Below are 9 crystals of space group P4/mmm with their lattice parameter a, elastic constant C33 and elastic constant C12, as calculated in the unnamed code with PBEsol.

```json
[
  {"crystal": "Ba2NbGaO6", "a (Å)": 4.01, "C33 (GPa)": 223, "C12 (GPa)": 102.98},
  {"crystal": "AlInPt6", "a (Å)": 3.93, "C33 (GPa)": 321, "C12 (GPa)": 208.67},
  {"crystal": "AlInIr6", "a (Å)": 3.88, "C33 (GPa)": 368, "C12 (GPa)": 254.14},
  {"crystal": "Al3Cu2Rh", "a (Å)": 3.01, "C33 (GPa)": 209, "C12 (GPa)": 160.76},
  {"crystal": "Al3RhIr2", "a (Å)": 2.98, "C33 (GPa)": 365, "C12 (GPa)": 165.94},
  {"crystal": "Al3Ni2Rh", "a (Å)": 2.90, "C33 (GPa)": 243, "C12 (GPa)": 136.72},
  {"crystal": "TaIr", "a (Å)": 2.85, "C33 (GPa)": 501, "C12 (GPa)": 167.33},
  {"crystal": "TaRh", "a (Å)": 2.84, "C33 (GPa)": 428, "C12 (GPa)": 148.54},
  {"crystal": "TaPt", "a (Å)": 2.79, "C33 (GPa)": 465, "C12 (GPa)": 107.29}
]
```

AlInIr6 comes out with the highest elastic constant C12, at 254.14 GPa, while Ba2NbGaO6 has the lowest elastic constant C12, at 102.98 GPa. In this table the elastic constant C12 and the elastic constant C33 do not seem to be related in any clear way. Averaged over the 5 crystals that contain aluminium, the elastic constant C12 is 185.25 GPa. For the rest it is 131.53 GPa.